Films that contain sulfur: mean nearest-neighbour distance and density of states near the Fermi level

For 12 films that contain sulfur, mean nearest-neighbour distance and density of states near the Fermi level were calculated with r2SCAN, using VASP 6.6.1. The results are tabulated below.

```
crystal         crystal structure    film  mean nearest-neighbour distance (Å)  DOS within 0.2 eV of the Fermi level (states/eV per atom)
YS(001)                 rock salt  10.9 Å                                2.741                                                      0.486
ScS(110)                rock salt   9.1 Å                                2.532                                                      0.698
NbS(11-20)                WC type   9.8 Å                                2.500                                                      0.710
ReMoTe2S2(110)               Imm2   5.0 Å                                2.474                                                      0.356
YTi2S4I(101)               P4/mmm  12.4 Å                                2.419                                                      0.542
NiSbS(001)                  P2_13   8.8 Å                                2.360                                                      0.451
TiMo2S4(010)                 C2/m   6.3 Å                                2.341                                                      0.800
Zr2CS(11-20)             P6_3/mmc   5.1 Å                                2.330                                                      0.455
Pd4S(100)                 P-42_1c  10.2 Å                                2.309                                                      0.787
V3S4(0001)                 P6_3/m   4.8 Å                                2.260                                                      0.623
Nb2CS(11-20)             P6_3/mmc   8.2 Å                                2.243                                                      0.485
ZnNiS4(010)                P2_1/c   5.7 Å                                2.173                                                      0.597
```

In this set, mean nearest-neighbour distance does not follow density of states near the Fermi level in any clear way. Density of states near the Fermi level is highest for TiMo2S4(010), at 0.800 states/eV per atom, and lowest for ReMoTe2S2(110), at 0.356 states/eV per atom.